Films that contain lithium: calculated band gap, ionisation energy and electron affinity

For 8 films that contain lithium, the band gap, ionisation energy and electron affinity were calculated with PBE+D3(BJ) using CP2K 2026.2, and the results are collected in the table below. All structures were first relaxed with PBEsol and then used unchanged in the calculations.

```json
[
  {"crystal": "Sr2Li2TeC(100)", "crystal structure": "Pmn2_1", "film": "8.2 Å", "band gap (eV)": 0.30, "ionisation energy (eV)": 2.32, "electron affinity (eV)": 2.0},
  {"crystal": "LiZnN(110)", "crystal structure": "half-Heusler", "film": "8.6 Å", "band gap (eV)": 0.65, "ionisation energy (eV)": 3.84, "electron affinity (eV)": 3.2},
  {"crystal": "Li2SnN2(10-11)", "crystal structure": "P-3m1", "film": "7.5 Å", "band gap (eV)": 0.88, "ionisation energy (eV)": 3.08, "electron affinity (eV)": 2.2},
  {"crystal": "LiAgTe(110)", "crystal structure": "half-Heusler", "film": "11.5 Å", "band gap (eV)": 1.15, "ionisation energy (eV)": 4.35, "electron affinity (eV)": 3.2},
  {"crystal": "LiAgF4(001)", "crystal structure": "P2_1/c", "film": "8.1 Å", "band gap (eV)": 1.22, "ionisation energy (eV)": 9.08, "electron affinity (eV)": 7.9},
  {"crystal": "Na3LiAgBr2Cl3(100)", "crystal structure": "Imm2", "film": "7.9 Å", "band gap (eV)": 2.39, "ionisation energy (eV)": 5.49, "electron affinity (eV)": 3.1},
  {"crystal": "LiGaS2(100)", "crystal structure": "Pna2_1", "film": "13.1 Å", "band gap (eV)": 2.43, "ionisation energy (eV)": 6.09, "electron affinity (eV)": 3.7},
  {"crystal": "NaLiCl2(11-20)", "crystal structure": "R-3m", "film": "5.6 Å", "band gap (eV)": 4.28, "ionisation energy (eV)": 6.18, "electron affinity (eV)": 1.9}
]
```

On the whole, the ionisation energy tends to rise with the band gap. LiGaS2(100) and LiAgF4(001) go against this tendency. LiGaS2(100) has the larger band gap (2.43 eV against 1.22 eV), yet its ionisation energy is lower (6.09 eV against 9.08 eV). Of the crystals listed, NaLiCl2(11-20) has the largest band gap (4.28 eV) and Sr2Li2TeC(100) the smallest (0.30 eV).